# Table of surface energy, mean nearest-neighbour distance and work function for films with (311) faces

The following 6 films with (311) faces were calculated with PBEsol, using the unnamed code. For each crystal the table shows the surface energy, mean nearest-neighbour distance and work function.

| crystal | crystal structure | film | surface energy (J/m²) | mean nearest-neighbour distance (Å) | work function (eV) |
|---|---|---|---|---|---|
| Co3Rh(311) | Cu3Au type | 5.4 Å | 2.804 | 2.407 | 4.611 |
| Cu(311) | fcc | 14.0 Å | 1.947 | 2.479 | 4.575 |
| Rh(311) | fcc | 4.6 Å | 2.907 | 2.487 | 5.207 |
| Mg2Si(311) | antifluorite | 17.2 Å | 1.260 | 2.658 | 3.857 |
| Mg2Ge(311) | antifluorite | 13.4 Å | 1.220 | 2.664 | 3.863 |
| InPt3(311) | Cu3Au type | 6.0 Å | 1.887 | 2.693 | 4.981 |

The work function is largest for Rh(311) (5.207 eV) and smallest for Mg2Si(311) (3.857 eV). Crystals with a higher surface energy mostly have a larger work function as well, though this is a tendency and not a strict rule. Co3Rh(311) and InPt3(311) go against this trend. Co3Rh(311) has the higher surface energy of the two (2.804 J/m² against 1.887 J/m²), yet its work function (4.611 eV) is smaller than that of InPt3(311) (4.981 eV).